For 19 crystals of 5 elements, the volume per atom and Young's modulus were calculated with PET-OMat-S in UPET 0.3.1. The results are given in the following table. The mean atomic mass is included for reference. It is determined by the formula, not by the calculations.

```
crystal	structure	volume per atom (Å³)	Young's modulus (GPa)	mean atomic mass (u)
Ca8SbAsP2I4	P-1	31.7	44.23	68
ZrHfTi2Si4Ge4	P2	16.3	199.97	64
Al6Co2NiCuPt2	Pmm2	13.1	170.38	66
Mg3MnZnCdO6	Cm	13.3	98.44	33
CsRbCdSnI6	P2/m	45.5	16.89	121
Al3In3Sb2AsP3	P31m	26.9	69.78	70
Sc2Al4GaBN8	I-4m2	11.1	188.48	24
Ti2TaNbAl4Ru8	I4/mmm	14.5	259.15	80
CsRbTi4P2C2	I4mm	24.4	37.87	50
NiPdPt2Ir4Si8	Cm	14.5	213.95	97
Mg2Ni4RhRuC2	I4/mmm	11.8	221.40	51
Sc2NbVAl4Sb4	C222	19.7	119.09	69
SnPb3TeSe2S	Pmmm	30.0	56.83	132
Al2Ga2InAs2P3	Cm	22.9	100.05	55
MgZn2CdSeS3	Cm	23.2	60.77	55
Ca2Mg2ScHfGe4	Amm2	21.2	118.29	64
Si3Ge2SnPb2C4	P1	17.7	91.72	68
AlGa2In2As4P	Cm	25.3	83.42	73
ZrHfTiMoO8	P2	13.5	116.53	45
```

The data indicate that volume per atom and Young's modulus tend to move in opposite directions. A larger volume per atom is mostly accompanied by a lower Young's modulus. One exception is ZrHfTi2Si4Ge4, compared with Mg3MnZnCdO6. Although the volume per atom of ZrHfTi2Si4Ge4 is larger (16.3 Å³ against 13.3 Å³), its Young's modulus (199.97 GPa) is higher than that of Mg3MnZnCdO6 (98.44 GPa). The highest Young's modulus in the table belongs to Ti2TaNbAl4Ru8 (259.15 GPa). The lowest belongs to CsRbCdSnI6 (16.89 GPa).